**Summary of change in volume per atom and maximum gap near the Fermi level for point defects in crystals that contain oxygen**

The table below lists the change in volume per atom and maximum gap near the Fermi level of 7 point defects in crystals that contain oxygen, calculated at the r2SCAN+D3(BJ)-ATM level with the unnamed plane-wave code.

| crystal | crystal structure | defect | change in volume (%) | max. gap near the Fermi level (eV) |
|---|---|---|---|---|
| HfO2 | Pbca | 6.25% Zr | 0.14 | 4.506 |
| Ba3SiO5 | I4/mcm | Ge-doped, cell of 72 atoms | 0.48 | 3.970 |
| YTaO4 | C2/c | 25% Mo | -0.12 | 2.389 |
| InAgO2 | R-3m | Ga-doped, cell of 28 atoms | -2.93 | 0.771 |
| Cu2O | Pn-3m | 3.12% Be | -1.12 | 0.686 |
| Al3InO6 | R3 | Ge-doped, cell of 40 atoms | 1.59 | 3.623 |
| HfSiO4 | I4_1/amd | 12.5% V | -1.38 | 1.397 |

A larger change in volume per atom tends to go with a larger maximum gap near the Fermi level, although not in every case. Compare Ge-doped Al3InO6 with HfO2 with 6.25% Zr: change in volume per atom 1.59 % against 0.14 %, maximum gap near the Fermi level 3.623 eV against 4.506 eV. Here the larger change in volume per atom comes with a smaller maximum gap near the Fermi level, contrary to the tendency.